Band gaps for crystals of space group P-3m1 that contain oxygen

The table below gives the band gaps of 9 crystals of space group P-3m1 that contain oxygen, which I calculated with r2SCAN+D3(BJ) in GPAW 26.7.0. Unlike the other columns, the mean atomic mass is fixed by the formula.

| crystal | mean atomic mass (u) | band gap (eV) |
|---|---|---|
| CaH2O2 | 14.8 | 5.0 |
| Mg3H4O5 | 13.1 | 5.0 |
| CdH2O2 | 29.3 | 2.3 |
| TiP2O6F2 | 22.2 | 2.8 |
| TiN2O6F2 | 19.1 | 1.7 |
| MgH2O2 | 11.7 | 5.4 |
| In2CdSnO6 | 55.7 | 0.0 |
| TiAs2O6F2 | 30.2 | 2.9 |
| Mg2In2Te2O3 | 64.6 | 0.0 |

On the whole, the mean atomic mass falls as the band gap rises, though not for every pair. The tendency does not hold for TiAs2O6F2 and TiN2O6F2. Although TiAs2O6F2 has the larger band gap, 2.9 eV compared with 1.7 eV, its mean atomic mass of 30.2 u is higher than the 19.1 u of TiN2O6F2.